I've put the lattice parameter a, band gap and density of 12 crystals with the cubic perovskite structure into the table below. The figures come from MS2 calculations run in GPAW.

| crystal | a (Å) | band gap (eV) | density (g/cm³) |
|---|---|---|---|
| SrSiO3 | 3.6698 | 3.230 | 5.50 |
| SrTiO3 | 3.9150 | 2.256 | 5.08 |
| CsCaF3 | 4.5355 | 7.602 | 4.09 |
| SrHfO3 | 4.1193 | 4.022 | 7.46 |
| CaHfO3 | 4.0857 | 3.997 | 6.49 |
| SrPbO3 | 4.2301 | 0.000 | 7.52 |
| SrGeO3 | 3.8179 | 0.295 | 6.21 |
| SrSnO3 | 4.0607 | 1.880 | 6.31 |
| TlPbI3 | 6.2361 | 1.222 | 5.42 |
| PbTiO3 | 3.9333 | 1.850 | 8.27 |
| CaTiO3 | 3.8634 | 2.318 | 3.91 |
| HfPbO3 | 4.1255 | 2.447 | 10.26 |

The band gap ranges from 0.000 eV for SrPbO3 up to 7.602 eV for CsCaF3. Comparing band gap with density across these crystals, I find no recognisable pattern. With a density of 7.46 g/cm³, SrHfO3 is very close to SrPbO3 at 7.52 g/cm³. Their band gap is another matter, at 4.022 eV and 0.000 eV respectively. If you take the 3 crystals that contain calcium, their mean band gap comes to 4.639 eV, against 1.911 eV for the remainder.